## Table of minimum direct gap, mean nearest-neighbour distance and density for crystals that contain tin

This table contains calculated values of minimum direct gap, mean nearest-neighbour distance and density for 20 crystals that contain tin. The calculations used PBE and were carried out in VASP 6.6.1.

\begin{tabular}{lrrr}
\hline
crystal & minimum direct gap (eV) & mean nearest-neighbour distance (Å) & density (g/cm³) \\
\hline
Sn3N4 (P31c) & 0.2 & 2.05 & 5.614 \\
Rb2Sn2I3Cl3 (Pmmm) & 0.2 & 3.13 & 3.510 \\
Cs2Sn2I3Cl3 (Pmmm) & 0.3 & 3.16 & 3.813 \\
Si10GeSn (Cm) & 0.5 & 2.38 & 2.998 \\
SiGe3SnPbN8 (Pm) & 0.7 & 1.86 & 5.922 \\
Mg2SiSnAs4 (C2) & 0.8 & 2.49 & 3.916 \\
BaAl2SnO6 (Imm2) & 1.0 & 2.00 & 5.879 \\
SiGe3Sn2N8 (Pm) & 1.2 & 1.85 & 5.189 \\
Sn2Pb4Bi2O13 (Imm2) & 1.2 & 2.17 & 8.555 \\
Ce2SiSnO8 (I-4m2) & 1.4 & 1.89 & 5.374 \\
SnSiO4 (P2\_1/c) & 1.8 & 1.83 & 5.754 \\
Ti2Ge3SnO9 (P4/mmm) & 2.1 & 2.10 & 5.197 \\
Si2GeSn3O12 (P1) & 2.5 & 1.75 & 3.889 \\
HfZn2SnO6 (R3) & 2.5 & 2.02 & 7.360 \\
SrTiSnPbO6 (R3m) & 2.9 & 2.13 & 7.010 \\
Sr2TiSnO6 (Fm-3m) & 3.1 & 2.15 & 5.566 \\
Si3SnO8 (P3) & 3.3 & 1.65 & 2.543 \\
HfSi2SnO8 (P3) & 3.3 & 1.75 & 3.281 \\
Ca2HfSnO6 (Fm-3m) & 3.6 & 2.21 & 5.780 \\
HfTiSn2O8 (P3m1) & 3.7 & 1.88 & 2.866 \\
\hline
\end{tabular}

The largest value of density is found for Sn2Pb4Bi2O13, the smallest for Si3SnO8. The two values are 8.555 g/cm³ and 2.543 g/cm³. Sorting the entries by mean nearest-neighbour distance does not produce any recognizable order in density. Of the crystals in the table, 3 contain lead. Their mean density is 7.162 g/cm³, compared with 4.619 g/cm³ for the others. A close match in mean nearest-neighbour distance between SiGe3SnPbN8 and HfTiSn2O8 (1.86 Å, 1.88 Å) is accompanied by a clear difference in density (5.922 g/cm³, 2.866 g/cm³).